# Results for point defects in crystals that contain aluminium: density of states near the Fermi level, change in volume per atom, distance to the site's neighbours and substitution energy

This table contains 8 point defects in crystals that contain aluminium. Their density of states near the Fermi level, change in volume per atom, distance to the site's neighbours and substitution energy were not taken from experiment but calculated with PBE in the unnamed plane-wave code.

| crystal | crystal structure | defect | DOS within 0.4 eV of the Fermi level (states/eV per atom) | change in volume (%) | mean distance to neighbours (Å) | substitution energy (eV) |
|---|---|---|---|---|---|---|
| Ti4Al3Ga | Pmmm | Zr-doped, cell of 32 atoms | 0.849 | 1.27 | 2.8949 | 0.046 |
| TiTaAl8 | P2/m | B-doped, cell of 40 atoms | 0.531 | -0.51 | 2.9379 | 1.532 |
| TiAlO3 | R-3 | Pb-doped, cell of 40 atoms | 0.260 | 3.48 | 2.4280 | 5.378 |
| Al2Ir | P4/mmm | Ag-doped, cell of 24 atoms | 0.369 | 1.63 | 2.6728 | 2.820 |
| Li5Al4 | C2/m | Ge-doped, cell of 72 atoms | 0.161 | -0.22 | 2.9341 | -0.303 |
| AlCu | C2/m | Si-doped, cell of 30 atoms | 0.222 | -0.29 | 2.7182 | 0.795 |
| Al4CuIr | R-3m | Fe-doped, cell of 24 atoms | 0.412 | -1.29 | 2.4490 | 1.972 |
| Al3NiCu2 | P2/m | Li-doped, cell of 24 atoms | 0.225 | 1.42 | 2.6153 | 1.174 |

Of all entries, Pb-doped TiAlO3 has the highest substitution energy, at 5.378 eV, and Ge-doped Li5Al4 the lowest, at -0.303 eV. In general, a higher substitution energy goes with a smaller distance to the site's neighbours in this table, although the relation does not hold for every pair. Against this tendency, the distance to the site's neighbours of B-doped TiTaAl8 (2.9379 Å) is larger than that of Zr-doped Ti4Al3Ga (2.8949 Å), even though the substitution energy of B-doped TiTaAl8 (1.532 eV) is higher than that of Zr-doped Ti4Al3Ga (0.046 eV).

Neutral defects are considered, with energies referenced to the pure elements for the atoms exchanged.